Computed effective electron mass, band gap and effective hole mass in a set of crystals of four elements

The table below lists effective electron mass, band gap and effective hole mass for 7 crystals of four elements, calculated with PBE+D3(BJ) in GPAW. The mean atomic mass in the table is not a result of the calculations. It follows directly from the chemical formula. As a rule, PBE+D3(BJ) gives band gaps below the measured ones.

| crystal | mean atomic mass (u) | electron mass (mₑ) | band gap (eV) | hole mass (mₑ) |
|---|---|---|---|---|
| ZnCdHgS3 (P3m1) | 79 | 0.1 | 0.565 | 0.233 |
| AlGa4In3Se8 (P3m1) | 80 | 0.1 | 0.641 | 0.209 |
| Ga8Te2Se5S (P3m1) | 77 | 0.1 | 0.386 | 0.275 |
| Ga2InSe2S (Cm) | 74 | 0.1 | 0.803 | 0.234 |
| ZrHfSe2S2 (P2/m) | 82 | 0.4 | 0.298 | 0.471 |
| ZrGePb2O6 (Amm2) | 67 | 0.4 | 2.114 | 0.535 |
| Mg2SnPbO4 (I4mm) | 55 | 0.5 | 1.376 | 0.832 |

The data show that a larger effective hole mass is usually found alongside a larger effective electron mass. Averaged over the 3 crystals that contain gallium, the effective hole mass is 0.239 mₑ, against 0.518 mₑ for the remaining crystals. Among these crystals the effective hole mass is largest for Mg2SnPbO4 (0.832 mₑ) and smallest for AlGa4In3Se8 (0.209 mₑ).